Using PBEsol as implemented in the unnamed code, the Young's modulus, basal-plane product of resistivity and mean free path, c-axis Drude plasma energy and elastic constant C12 were computed for 10 crystals that contain rhodium. The table summarizes these values.

```
crystal,structure,Young's modulus (GPa),basal-plane product of resistivity and mean free path (×10⁻¹⁶ Ω m²),c-axis Drude plasma energy (eV),C12 (GPa)
Rh2WMo,P4/mmm,426,6.98,6.652,99
NbNi2Rh,P4/mmm,313,31.70,2.894,204
NbAlRh2,P4/mmm,293,8.22,6.580,119
Al2RhMo,P4/mmm,254,9.26,7.256,82
AlNiRh,P3m1,236,7.27,3.524,123
AlCuRh2,P4/mmm,234,8.29,5.123,102
TaAl3Rh2,P4mm,195,23.66,2.949,166
TiAlCuRh,P4mm,185,9.87,4.394,117
Ti2CuRh,P4mm,170,11.26,3.457,152
Ta2CuRh,I4/mmm,158,7.07,6.075,241
```

The elastic constant C12 ranges from 82 GPa for Al2RhMo to 241 GPa for Ta2CuRh. A higher c-axis Drude plasma energy usually goes together with a lower elastic constant C12 in this table. The comparison of Ta2CuRh with AlNiRh runs against this pattern. Although Ta2CuRh has a higher c-axis Drude plasma energy (6.075 eV versus 3.524 eV), its elastic constant C12 of 241 GPa is higher than that of AlNiRh (123 GPa).